For this report I calculated the minimum direct gaps of 10 crystals that contain yttrium with PBE, using Quantum ESPRESSO 7.5, and the results are collected in the table. The atomic positions and cell shapes come from a relaxation that I had done before with r2SCAN. I added the mean atomic mass for comparison. It is taken from the formula and is not an output of the calculations.

<table>
<tr><th>crystal</th><th>structure</th><th>minimum direct gap (eV)</th><th>mean atomic mass (u)</th></tr>
<tr><td>YAlO3</td><td>Imma</td><td>4.392</td><td>32.8</td></tr>
<tr><td>YAlO3</td><td>P6_3/mmc</td><td>4.069</td><td>32.8</td></tr>
<tr><td>Y2O3</td><td>P-42_1c</td><td>3.544</td><td>45.2</td></tr>
<tr><td>Y2O3</td><td>Ia-3</td><td>4.214</td><td>45.2</td></tr>
<tr><td>Y2O3</td><td>Pccn</td><td>3.228</td><td>45.2</td></tr>
<tr><td>K2Y2S3O</td><td>Pm</td><td>2.340</td><td>46.0</td></tr>
<tr><td>Y2WO6</td><td>Cmce</td><td>0.718</td><td>50.8</td></tr>
<tr><td>Y2AlIn3N6</td><td>Amm2</td><td>0.683</td><td>52.8</td></tr>
<tr><td>Rb2Y2S3O</td><td>Pm</td><td>2.273</td><td>57.6</td></tr>
<tr><td>Cs2Y2S3O</td><td>Pm</td><td>2.040</td><td>69.5</td></tr>
</table>

Of all the crystals in the table, YAlO3 (Imma) has the largest minimum direct gap (4.392 eV) and Y2AlIn3N6 the smallest (0.683 eV). As far as I can see, the minimum direct gap tends to be smaller where the mean atomic mass is higher, with some exceptions. I noticed at least one case that does not fit. With 57.6 u, the mean atomic mass of Rb2Y2S3O is higher than the 50.8 u of Y2WO6, but the minimum direct gap of Rb2Y2S3O is larger, at 2.273 eV against 0.718 eV.